### Density of states near the Fermi level and net spin moment per atom of crystals of two elements

The table below lists the density of states near the Fermi level and net spin moment per atom of 10 crystals of two elements, all calculated with LDA in FLEUR. These calculations start from structures that had already been relaxed with PBE.

```
crystal   structure  DOS within 0.2 eV of the Fermi level (states/eV per atom)  net moment per atom (μB)
Co2Ru     CdI2 type                                                        1.5                     0.855
CrH2       fluorite                                                        0.7                     0.000
Mn3Pt    Cu3Au type                                                        1.5                     0.344
Co2Cu        I4/mcm                                                        1.2                     1.099
FeAg3    Cu3Au type                                                        1.9                     0.728
FeSe      NiAs type                                                        1.6                     0.000
MnRu      CsCl type                                                        0.7                     1.511
CrTe      NiAs type                                                        1.3                     0.000
TiAg      CsCl type                                                        1.5                     0.345
AlCo           R-3m                                                        1.0                     0.239
```

As far as this table goes, net spin moment per atom and density of states near the Fermi level appear unrelated.